For 13 crystals of space group Cm, we calculated the band gaps with AM05, using VASP. The results are collected in the following table. The atomic positions and cell shapes were relaxed with PBE first. Keep in mind that the mean atomic mass comes from the chemical formula, not from the calculations. As a rule, band gaps from AM05 are smaller than those found by measurement.

| crystal | band gap (eV) | mean atomic mass (u) |
|---|---|---|
| GaIn3As4 | 0.000 | 89 |
| W2Si3Ge | 0.000 | 87 |
| W2MoSi4Ge2 | 0.000 | 80 |
| Ge2TeS | 0.645 | 76 |
| GaIn3P4 | 0.483 | 67 |
| MgZnCd4O6 | 0.000 | 53 |
| HfGe2SnO8 | 2.144 | 48 |
| Zn5CdO6 | 0.460 | 45 |
| In2SiGeO7 | 2.261 | 40 |
| Ga2SiGeO7 | 2.518 | 32 |
| Sc2SiGeO7 | 4.352 | 28 |
| Al2SiGeO7 | 3.499 | 24 |
| AlB2N3 | 2.665 | 15 |

Each step down the group in Al2SiGeO7 3.499 eV, Ga2SiGeO7 2.518 eV, In2SiGeO7 2.261 eV gives a smaller value of the band gap. The band gap and the mean atomic mass tend to move in opposite directions: where the band gap is larger, the mean atomic mass is usually lower. Ge2TeS and MgZnCd4O6 go against this tendency. With a band gap of 0.645 eV, Ge2TeS is above MgZnCd4O6 (0.000 eV), while the mean atomic mass of Ge2TeS, 76 u, is higher than that of MgZnCd4O6, 53 u. Sc2SiGeO7 and AlB2N3 form a further exception: Sc2SiGeO7 has the larger band gap of the two (4.352 eV against 2.665 eV), but its mean atomic mass is higher than that of AlB2N3 (28 u against 15 u). Splitting the table helps here: the 7 crystals that contain oxygen have an average band gap of 2.176 eV, the other crystals one of 0.632 eV.